## Calculated elastic constant C11 and Young's modulus for crystals of two elements

For 13 crystals of two elements, we calculated the elastic constant C11 and Young's modulus with PBEsol in the unnamed plane-wave code, and the results are gathered in the table below.

```
crystal,structure,C11 (GPa),Young's modulus (GPa)
WB3,R-3m,652,582.0
CdO,rock salt,214,131.5
ZrCo2,cubic Laves,316,259.2
TiW4,R-3m,430,310.3
Cr2Te3,R-3,92,78.4
VAu3,P4/mmm,212,121.5
RhMo3,Pm-3n,517,285.5
AgSn2,fluorite,86,11.1
BaI2,P-62m,40,27.8
ZrO2,fluorite,550,290.8
ZrN,NiAs type,506,400.1
ZrB2,P6/mmm,586,551.0
LuS,rock salt,293,132.0
```

The highest Young's modulus in the table belongs to WB3 (582.0 GPa). The lowest Young's modulus belongs to AgSn2 (11.1 GPa). There is a general tendency for the elastic constant C11 to be higher in crystals whose Young's modulus is higher. An exception appears with TiW4 and RhMo3. The elastic constant C11 of TiW4 is lower (430 GPa, against 517 GPa for RhMo3), even though TiW4 has the higher Young's modulus (310.3 GPa, against 285.5 GPa). A similar case involves ZrN and ZrO2. Comparing the two, ZrN has the higher Young's modulus at 400.1 GPa, whereas ZrO2 has 290.8 GPa. Even so, the elastic constant C11 of ZrN is lower than that of ZrO2, 506 GPa against 550 GPa. If we separate out the 4 crystals that contain zirconium, their Young's modulus averages 375.3 GPa. For the rest, the average is 186.7 GPa.